Molybdenum-doped crystals: distance to the site's neighbours, change in volume per atom and density of states near the Fermi level

Calculated quantities: distance to the site's neighbours, change in volume per atom and density of states near the Fermi level. Set: 10 molybdenum-doped crystals. Method: PBEsol. Program: unnamed code.

```
crystal   crystal structure                      defect  mean distance to neighbours (Å)  change in volume (%)  DOS within 0.4 eV of the Fermi level (states/eV per atom)
Nb4Al3               P6/mmm  Mo-doped, cell of 28 atoms                             3.02                 -0.74                                                       0.82
NbAu2                P6/mmm  Mo-doped, cell of 27 atoms                             2.94                 -0.28                                                       0.44
TiWSiGe                Pmm2  Mo-doped, cell of 32 atoms                             2.77                 -0.01                                                       0.47
W2B                  I4/mcm  Mo-doped, cell of 24 atoms                             2.75                 -0.10                                                       0.55
Sn                  diamond  Mo-doped, cell of 32 atoms                             2.68                 -1.09                                                       0.19
W3Si5Ge                Fmm2  Mo-doped, cell of 27 atoms                             2.62                 -0.06                                                       0.15
ThWB4                  Cmmm  Mo-doped, cell of 24 atoms                             2.43                 -0.06                                                       0.32
HfTaNbC3               I4mm  Mo-doped, cell of 30 atoms                             2.25                 -0.48                                                       0.32
TiW2CN2               P-6m2  Mo-doped, cell of 24 atoms                             2.16                 -0.12                                                       0.25
LiTi2O4                Imm2  Mo-doped, cell of 35 atoms                             2.06                  0.23                                                       0.22
```

- In general, where the distance to the site's neighbours is larger, the density of states near the Fermi level is higher too.
- Mo-doped Sn and Mo-doped HfTaNbC3 deviate from this tendency. Mo-doped Sn has the larger distance to the site's neighbours of the two (2.68 Å against 2.25 Å), yet its density of states near the Fermi level is lower than that of Mo-doped HfTaNbC3 (0.19 states/eV per atom against 0.32 states/eV per atom).
- Mo-doped W3Si5Ge and Mo-doped TiW2CN2 also run counter to the tendency. Of the two, Mo-doped W3Si5Ge has the larger distance to the site's neighbours (2.62 Å versus 2.16 Å), while its density of states near the Fermi level is lower (0.15 states/eV per atom versus 0.25 states/eV per atom).
- Distance to the site's neighbours ranges from 2.06 Å for Mo-doped LiTi2O4 to 3.02 Å for Mo-doped Nb4Al3.
- The 3 crystals that contain titanium have a mean distance to the site's neighbours of 2.33 Å. The others have a mean of 2.67 Å.